## Crystals with the half-Heusler structure: calculated minimum direct gaps

Listed below are 9 crystals with the half-Heusler structure together with their minimum direct gaps. These values were obtained from G0W0@PBE calculations in VASP 6.6.1. The geometries were taken from an earlier relaxation with r2SCAN. The mean atomic mass listed in the table is obtained from the formula and not from the calculations.

```
crystal	minimum direct gap (eV)	mean atomic mass (u)
TiNiSn	1.604	75.1
VFeBi	0.929	105.3
RbLiSe	3.547	57.1
RbAgSe	0.878	90.8
YOF	8.043	41.3
TiPtGe	2.208	105.2
ZrSeO	1.635	62.1
VIrSi	1.676	90.4
YPdSb	1.323	105.7
```

Of the crystals in the table, YOF has the largest minimum direct gap, at 8.043 eV, and RbAgSe has the smallest, at 0.878 eV. As a rule, though not without exceptions, the crystals with the larger minimum direct gap are those with the lower mean atomic mass. This does not hold for TiPtGe and TiNiSn. The minimum direct gap is 2.208 eV for TiPtGe and 1.604 eV for TiNiSn, whereas the mean atomic mass is 105.2 u for TiPtGe and 75.1 u for TiNiSn, so that the mean atomic mass of TiPtGe is higher.